Using FLEUR with LDA (VWN), we computed the minimum direct gaps of 12 crystals of three elements. The results are listed in the table. The crystal structures used here had been relaxed beforehand with PBE. The column with the mean atomic mass was added from the formulas and was not an output of the calculations.

| crystal | minimum direct gap (eV) | mean atomic mass (u) |
|---|---|---|
| Ca3PbF8 (Pm-3m) | 5.46 | 40 |
| SrZrO3 (cubic perovskite) | 3.51 | 45 |
| ZrHfO4 (R-3m) | 3.45 | 56 |
| Sc2SO2 (I4/mmm) | 2.17 | 31 |
| AuAsO2 (R-3m) | 1.65 | 76 |
| NbNO (I4_1md) | 1.42 | 41 |
| ScAuSn (half-Heusler) | 1.26 | 120 |
| GeSnO4 (Cmmm) | 0.51 | 43 |
| ZnCdSe2 (P-4m2) | 0.43 | 84 |
| Pb5Te4S (I4/mmm) | 0.41 | 158 |
| Pb2SeS (R-3m) | 0.34 | 131 |
| Al3Sb2As (P3m1) | 0.22 | 67 |

Crystals with a higher mean atomic mass tended to have a smaller minimum direct gap. This did not hold for ZrHfO4 and NbNO. The mean atomic mass of ZrHfO4 was higher, 56 u against 41 u, yet its minimum direct gap was larger, 3.45 eV against 1.42 eV. AuAsO2 and GeSnO4 likewise went against the tendency. In our results AuAsO2 showed the higher mean atomic mass (76 u versus 43 u) together with a larger minimum direct gap (1.65 eV versus 0.51 eV). Ca3PbF8 came out with the largest minimum direct gap, 5.46 eV, and Al3Sb2As with the smallest minimum direct gap, 0.22 eV.